The table below lists the net spin moment per atom and formation energy of 9 crystals that contain boron, calculated with PBE+U in VASP 6.6.1. The mean atomic mass is not a result of the calculations. It follows directly from the chemical formula.

```
crystal      structure  net moment per atom (μB)  formation energy (eV/atom)  mean atomic mass (u)
BaVBO5          P3_221                       0.0                       -2.90                 34.88
SrFe2B2O7          R32                       0.0                       -2.50                 27.74
Mn2CoB2O6         Pnnm                       0.0                       -2.31                 26.04
Li3FeB3O7          P-1                       0.0                       -2.55                 15.79
Cd3Co3B4O12         R3                       0.1                       -2.04                 34.06
VBO3              R-3c                       0.4                       -2.73                 21.95
Mn2Ag2B2O7       P-31c                       0.6                       -1.77                 35.33
GdIr3B4         P6_3/m                       0.9                       -0.45                 97.14
Gd3MnB7           Cmcm                       1.9                       -0.51                 54.76
```

The net spin moment per atom and the formation energy broadly move together. A crystal with a larger net spin moment per atom will usually have a higher formation energy, though not always. VBO3 and Mn2CoB2O6 go against this tendency. The net spin moment per atom is larger for VBO3 (0.4 μB) than for Mn2CoB2O6 (0.0 μB), whereas the formation energy of VBO3, -2.73 eV/atom, is lower than that of Mn2CoB2O6, -2.31 eV/atom.

Not all of these crystals are necessarily obtainable in practice. Some exist only on paper, and calculations like these cannot settle the question.